Computed substitution energy and density of states near the Fermi level across point defects in crystals that contain titanium

This table covers 11 point defects in crystals that contain titanium. Their substitution energy and density of states near the Fermi level come from r2SCAN calculations run in VASP.

| crystal | crystal structure | defect | substitution energy (eV) | DOS within 0.4 eV of the Fermi level (states/eV per atom) |
|---|---|---|---|---|
| TiTaCN | R3m | Bi-doped, cell of 52 atoms | 8.887 | 0.31 |
| Hf2Ti4C3N3 | Cm | Si-doped, cell of 24 atoms | 3.785 | 0.31 |
| TiPt3 | Cu3Au type | Co-doped, cell of 32 atoms | 0.775 | 0.55 |
| HfTi2N3 | I4/mmm | B-doped, cell of 30 atoms | 3.180 | 0.38 |
| TiAl3 | Cu3Au type | Si-doped, cell of 64 atoms | 0.514 | 0.51 |
| Ti3AlC | Pm-3m | N-doped, cell of 35 atoms | −1.779 | 0.66 |
| Ti2Al2NiCu2Ir | P-4m2 | Cd-doped, cell of 32 atoms | 1.376 | 0.52 |
| Ti2N | I4_1/amd | S-doped, cell of 30 atoms | 2.652 | 0.49 |
| TiAu2 | I4/mmm | Cd-doped, cell of 27 atoms | 0.901 | 0.53 |
| Ti3Au | Pm-3n | Zn-doped, cell of 32 atoms | 1.052 | 1.00 |
| TiS | WC type | Cl-doped, cell of 54 atoms | 1.391 | 0.28 |

At 1.00 states/eV per atom, the density of states near the Fermi level of Zn-doped Ti3Au is the highest in the set, and at 0.28 states/eV per atom, that of Cl-doped TiS is the lowest. Crystals with a higher density of states near the Fermi level mostly have a lower substitution energy. Compare Zn-doped Ti3Au with Si-doped TiAl3: the density of states near the Fermi level is 1.00 states/eV per atom against 0.51 states/eV per atom, while the substitution energy is 1.052 eV against 0.514 eV, so Zn-doped Ti3Au has the higher substitution energy despite the higher density of states near the Fermi level. Of the crystals listed, 4 contain nitrogen. Their mean density of states near the Fermi level is 0.37 states/eV per atom, while that of the others is 0.58 states/eV per atom.